Calculations with MACE-MPA-0+D3(BJ) in MACE provided the change in volume per atom and distance to the site's neighbours of 9 point defects in crystals that contain sodium, which are summarized in the table below.

| crystal | crystal structure | defect | change in volume (%) | mean distance to neighbours (Å) |
|---|---|---|---|---|
| Na2CO3 | C2/m | 25% B | 0.43 | 1.38 |
| Na2WSnO6 | R-3 | Mo-doped, cell of 40 atoms | −0.21 | 1.93 |
| Na3InP2O8 | C2/m | Se-doped, cell of 42 atoms | 4.06 | 2.18 |
| NaLi4F5 | I4/mmm | Cd-doped, cell of 50 atoms | 2.55 | 2.22 |
| Na3ClO | Pm-3m | Pb-doped, cell of 40 atoms | 3.10 | 2.37 |
| Na6S5O | P3 | Sr-doped, cell of 36 atoms | −0.11 | 2.42 |
| K3NaCr2O8 | P-3m1 | 12.5% Br | 12.86 | 2.42 |
| NaFeO2 | C2/m | Ag-doped, cell of 32 atoms | 0.94 | 2.45 |
| KNa4Cl5 | R-3m | Li-doped, cell of 30 atoms | −1.84 | 2.68 |

The largest change in volume per atom in the table belongs to K3NaCr2O8 with 12.5% Br, at 12.86 %, and the smallest to Li-doped KNa4Cl5, at −1.84 %. Comparing the distance to the site's neighbours with the change in volume per atom across the table reveals no consistent pattern. K3NaCr2O8 with 12.5% Br and Ag-doped NaFeO2 have nearly the same distance to the site's neighbours (2.42 Å and 2.45 Å), but their change in volume per atom differs clearly: 12.86 % against 0.94 %.